Hydrogen interstitials compared by maximum shift of a host atom and defect formation energy

For 12 hydrogen interstitials, we calculated maximum shift of a host atom and defect formation energy with LDA, using GPAW. The results are given in the following table.

```
crystal     crystal structure                                                                    defect  max. shift of a host atom (Å)  defect formation energy (eV)
Si3As4                  P-43m                                          H interstitial, cell of 29 atoms                           0.43                           1.1
Si7Ge                     R3m  H interstitial, +1% biaxial strain in the (0001) plane, cell of 33 atoms                           0.51                           1.2
ZnGa2Se2S2               Cmm2                                          H interstitial, cell of 29 atoms                           0.28                           1.4
Ti2Ge2SeS                P4mm                                          H interstitial, cell of 25 atoms                           0.28                           1.0
Si11Ge                   P3m1                                          H interstitial, cell of 49 atoms                           0.45                           1.1
Si5Ge3                   Amm2                                          H interstitial, cell of 33 atoms                           0.48                           1.2
GeO2                 P4_2/mnm                                          H interstitial, cell of 25 atoms                           0.28                           1.5
ZnCdSe2                 P-4m2                                          H interstitial, cell of 33 atoms                           0.62                           2.0
TiC               zinc blende                                          H interstitial, cell of 33 atoms                           0.13                          -0.5
SiGe4                    C2/m                                          H interstitial, cell of 31 atoms                           0.45                           1.1
TiNbAlC                 P-3m1                                          H interstitial, cell of 33 atoms                           0.08                          -0.3
YTi2Ga4                I4/mmm                                          H interstitial, cell of 29 atoms                           0.11                          -0.6
```

- The highest defect formation energy in the table belongs to the H interstitial in ZnCdSe2, at 2.0 eV, and the lowest to the H interstitial in YTi2Ga4, at -0.6 eV.
- There is a general tendency for the maximum shift of a host atom to be larger in crystals whose defect formation energy is higher.
- An exception is found in the H interstitial in ZnGa2Se2S2 and the H interstitial in Si11Ge. The defect formation energy is 1.4 eV for the H interstitial in ZnGa2Se2S2 and 1.1 eV for the H interstitial in Si11Ge, so the H interstitial in ZnGa2Se2S2 has the higher defect formation energy, while its maximum shift of a host atom, 0.28 Å, is smaller than that of the H interstitial in Si11Ge, 0.45 Å.
- A further exception appears for the H interstitial in GeO2 and the H interstitial in SiGe4. Here the H interstitial in GeO2 has a higher defect formation energy, 1.5 eV compared with 1.1 eV, but a maximum shift of a host atom that is smaller, 0.28 Å compared with 0.45 Å.
- If the table is split into the 4 crystals that contain titanium and the remainder, the mean defect formation energy is -0.1 eV in the first group and 1.3 eV in the second.

Each defect is taken as neutral, and its energy is computed for atoms exchanged with the pure elements.